For 7 crystals of space group Imm2, we calculated the band gaps with PBEsol+SOC, using GPAW, and gathered the results in the table. The crystal structures were relaxed beforehand with PBEsol, a different method from the one used for these values. The mean atomic mass is not a calculated result. It follows directly from each crystal's formula.

```
crystal    mean atomic mass (u)  band gap (eV)
Al2InSb3                  89.01           0.56
Al2GaP3                   36.10           1.44
Al2InAs3                  65.59           0.95
Al2InP3                   43.62           1.41
AlGa2P3                   43.23           1.46
GaIn2As2P                 80.03           0.00
Al2GaAs2P                 50.75           1.26
```

Crystals with a larger band gap tend to have a lower mean atomic mass, though not in every case. Compare Al2InSb3 with GaIn2As2P. Al2InSb3 has a larger band gap, 0.56 eV against 0.00 eV, and still its mean atomic mass, at 89.01 u, is higher than that of GaIn2As2P, at 80.03 u. On average, the band gap is 0.73 eV for the 4 crystals that contain indium and 1.39 eV for the others.